### Shear modulus, transverse speed of sound and formation energy of crystals that contain cadmium

Here we give calculated shear modulus, transverse speed of sound and formation energy for 16 crystals that contain cadmium. All values come from PET-OMat-S+D3(BJ) runs in UPET 0.3.1. Calculations of this kind do not show whether all of these crystals can be made, and some exist only on paper.

```
crystal         structure  shear modulus (GPa)  transverse speed of sound (km/s)  formation energy (eV/atom)
CdPbAs2             I-42d                13.11                             1.418                      0.1212
Cd6SeS5             P-62m                15.62                             1.603                     -0.5594
Cd5HgTe3Se3            Cm                11.53                             1.384                     -0.3748
CdHg4Te5            I-4m2                13.91                             1.376                     -0.1368
MgZn2Cd3S6           P3m1                20.20                             2.201                     -0.8590
MgCd6Hg5Te6S6        P31m                12.51                             1.424                     -0.3626
MgCd4TeS4           I-4m2                14.26                             1.758                     -0.7599
Zn2CdTe2Se          I-4m2                21.69                             1.958                     -0.4327
Cd4Te3S              Pmm2                13.15                             1.532                     -0.4186
Cd5SnSeS5              Cm                12.45                             1.591                     -0.5946
Zn3Cd8HgSe10S2         P1                16.47                             1.716                     -0.5568
Cd4TeSeS2             I-4                13.89                             1.619                     -0.5555
Cd2Ge2AsP3             C2                33.53                             2.626                     -0.0593
Cd3HgTeSe2S            Cm                13.20                             1.478                     -0.4200
MgCd2Te2Se           P3m1                12.48                             1.571                     -0.5764
Lu2CdS4            spinel                23.86                             2.010                     -1.7892
```

- Looking across the table, transverse speed of sound and shear modulus mostly move together, a higher transverse speed of sound usually meaning a higher shear modulus.
- Despite a transverse speed of sound of 1.591 km/s, higher than the 1.376 km/s of CdHg4Te5, Cd5SnSeS5 has a shear modulus of 12.45 GPa, which is lower than the 13.91 GPa of CdHg4Te5.
- Taken as a group, the 5 crystals that contain mercury have a mean transverse speed of sound of 1.476 km/s, while the others have one of 1.808 km/s.
- In this set, the transverse speed of sound is highest for Cd2Ge2AsP3 (2.626 km/s) and lowest for CdHg4Te5 (1.376 km/s).